Table lists 9 crystals that contain gallium with minimum direct gaps, calculated with LDA in GPAW. The structures used here were not relaxed with the same method. They had been relaxed with PBE+D3(BJ) first. Unlike the other columns, the mean atomic mass needs no calculation. The formula gives it. A word of caution. These calculations do not show whether a crystal can be made. Some of the crystals here exist only on paper.

```
crystal,structure,mean atomic mass (u),minimum direct gap (eV)
Al2GaBN4,Pmm2,23.82,2.6
GaS,R-3m,50.89,1.3
GaSe,P6_3/mmc,74.35,0.6
Ga4Te2SeS,Cm,80.64,0.4
GaIn3Se3S,Cm,85.39,0.3
GaInSe2,Cm,85.62,0.3
GaInSe2,R3m,85.62,0.2
Ga3InTeSe3,P3m1,86.06,0.2
Ga2TeSe,P-3m1,86.50,0.2
```

Look at the 4 crystals that contain indium. On average their minimum direct gap is 0.2 eV. For all the others it is 1.0 eV. A rough rule holds in this set. A larger minimum direct gap tends to come with a lower mean atomic mass. Treat it as a tendency only.